# Crystals that contain gadolinium compared by density and mean nearest-neighbour distance

For 12 crystals that contain gadolinium, the density and mean nearest-neighbour distance were calculated in SevenNet 0.13.0 at the SevenNet-0 level and are listed below. Mean atomic masses were derived from the formulas, not obtained from the calculations.

```
crystal              density (g/cm³)  mean atomic mass (u)  mean nearest-neighbour distance (Å)
Gd2SO2 (P-3m1)                  7.23                  75.7                               2.4364
NaGdSeS (R3m)                   4.81                  72.8                               2.8714
GdAs (rock salt)                7.52                 116.1                               2.9481
Gd2MgGe2 (P4/mbm)               6.93                  96.8                               2.8051
GdB12 (Fm-3m)                   4.49                  22.1                               1.8087
GdInO3 (C2/m)                   7.12                  64.0                               2.1756
Gd3SnC (Pm-3m)                  8.24                 120.5                               2.6813
GdCo5 (P6/mmm)                  8.97                  75.3                               2.5097
LaGdCu2O4 (C2/m)                5.84                  60.9                               1.9607
GdNi2 (cubic Laves)             9.80                  91.5                               2.6900
Gd2TiN3 (Immm)                  8.41                  67.4                               2.2712
Gd2Zn17 (R-3m)                  7.66                  75.1                               2.6420
```

- Mean nearest-neighbour distance ranges from 1.8087 Å for GdB12 up to 2.9481 Å for GdAs.
- Crystals with a larger mean nearest-neighbour distance mostly have a higher mean atomic mass as well, though not in every case.
- Compare NaGdSeS with Gd2SO2. The mean nearest-neighbour distance of NaGdSeS is larger (2.8714 Å against 2.4364 Å), yet its mean atomic mass (72.8 u) is lower than that of Gd2SO2 (75.7 u).
- For Gd3SnC and Gd2Zn17, mean nearest-neighbour distance is almost identical at 2.6813 Å and 2.6420 Å, whereas mean atomic mass differs clearly, at 120.5 u and 75.1 u.